Below are the mean nearest-neighbour distance, minimum direct gap, surface energy and electron affinity of 7 films with (100) faces. They were calculated, not measured. The method was PBEsol, and the program was the unnamed code.

```
crystal          crystal structure    film  mean nearest-neighbour distance (Å)  minimum direct gap (eV)  surface energy (J/m²)  electron affinity (eV)
Ga2InAs3(100)                 Imm2   4.1 Å                                2.434                      1.7                  0.511                     3.7
AlGa2In3P6(100)                 C2  12.0 Å                                2.395                      1.2                  0.742                     4.2
Ag2S3(100)                    Fdd2   9.0 Å                                2.231                      0.8                  0.382                     4.7
Ga5AsP3N(100)                 Imm2   7.5 Å                                2.221                      0.4                  0.776                     4.5
InAg2BS4(100)                  I-4   5.5 Å                                2.119                      0.8                  0.449                     4.6
ZnGeO3(100)                   Pnma   5.1 Å                                1.852                      1.5                  1.031                     5.0
SiO2(100)                 P4_12_12  10.1 Å                                1.581                      2.4                  2.029                     4.7
```

The mean nearest-neighbour distance and the electron affinity tend to move in opposite directions. This holds for most entries. Ag2S3(100) does not fit this pattern when set beside InAg2BS4(100). Its mean nearest-neighbour distance is larger, 2.231 Å against 2.119 Å. Its electron affinity is larger, 4.7 eV against 4.6 eV.